The outward shift of the neighbours and defect formation energy of point defects in crystals that contain silicon

For 9 point defects in crystals that contain silicon, the table gives the outward shift of the neighbours and defect formation energy. The values come from calculations with MACE-MPA-0, carried out in MACE.

| crystal | crystal structure | defect | mean outward shift of neighbours (Å) | defect formation energy (eV) |
|---|---|---|---|---|
| Si7Ge3Sn2 | P3m1 | Ge-on-Si antisite (site 7 of 7), cell of 36 atoms | 0.057 | -0.089 |
| Ti2NiPtSi2 | Pmc2_1 | Si vacancy (site 2 of 2), cell of 23 atoms | -0.081 | 3.038 |
| Si3Ge5 | P3m1 | Ge-on-Si antisite (site 3 of 3), cell of 32 atoms | 0.030 | -0.028 |
| ZrHfSi2O8 | I-4m2 | Si vacancy (site 1 of 2), cell of 35 atoms | 0.052 | 14.379 |
| SiGe3 | P3m1 | Ge-on-Si antisite, cell of 36 atoms | 0.048 | -0.018 |
| TaSiAs | P4/nmm | Si-on-Ta antisite, cell of 24 atoms | 0.023 | 3.285 |
| ThIrSi3 | I4mm | Si-on-Ir antisite, −2% biaxial strain in the (001) plane, cell of 25 atoms | 0.004 | 3.876 |
| MoSi4C5 | P3m1 | Mo-on-Si antisite (site 2 of 4), cell of 40 atoms | 0.099 | 3.657 |
| MoSiGe | I4mm | Ge-on-Si antisite, cell of 27 atoms | 0.021 | 0.567 |

The outward shift of the neighbours does not follow the defect formation energy in any evident way. At 14.379 eV, the defect formation energy of the Si vacancy in ZrHfSi2O8 is the highest in the table. At the other end stands the Ge-on-Si antisite in Si7Ge3Sn2, with -0.089 eV. The 4 crystals that contain germanium have a mean defect formation energy of 0.108 eV. The others average 5.647 eV.